### Computed band gap and surface energy of films that contain tin

The following table reports calculated values of the band gap and surface energy for 11 films that contain tin, obtained at the LDA level in CP2K.

```
crystal,crystal structure,film,band gap (eV),surface energy (J/m²)
Cu3Sn(0001),P6_3/mmc,4.2 Å,0.000,1.215
GeSnTeS(11-20),R3m,4.2 Å,0.921,0.320
CoSn(10-10),P6/mmm,15.1 Å,0.000,1.738
Ni3Sn2Sb2(001),C2/m,5.1 Å,0.000,0.879
Si2Ge2SnC(100),Imm2,3.6 Å,0.934,0.828
CaSnO3(10-11),R-3,13.6 Å,2.187,1.566
Ge2SnTe2Se(11-20),P3m1,8.4 Å,0.554,0.364
Ni3Sn2Bi2(001),C2/m,15.6 Å,0.000,0.807
CdSnAs2(11-20),R-3m,6.0 Å,0.000,0.799
Cu2Sn3(0001),P6_3/mmc,18.8 Å,0.000,0.760
Ge2SnN4(010),P2_1/m,4.8 Å,0.214,2.207
```

Knowing the band gap of a crystal in this set says little about its surface energy, since the two vary without any evident pattern. GeSnTeS(11-20) has the lowest surface energy in the table, 0.320 J/m², whereas that of Ge2SnN4(010), 2.207 J/m², is the highest.